This table holds 6 sheets that contain platinum. The electron affinity, ionisation energy and band gap shown for each were calculated with HSE06@PBE in GPAW 26.7.0. I took crystal structures that had already been relaxed with PBE.

```
crystal   electron affinity (eV)  ionisation energy (eV)  band gap (eV)
Pt2TeS3                      4.2                    6.02          1.809
HfPtS4                       5.0                    6.58          1.630
PtSe2                        4.3                    6.10          1.849
Pt3Se4S2                     4.3                    6.37          2.097
Pt2SnS6                      4.2                    7.06          2.833
PtO2                         5.0                    8.15          3.179
```

I see a tendency for band gap and ionisation energy to go up together, with some exceptions. There are exceptions, such as PtSe2 and HfPtS4: PtSe2 has the larger band gap (1.849 eV against 1.630 eV), yet its ionisation energy is lower (6.10 eV against 6.58 eV).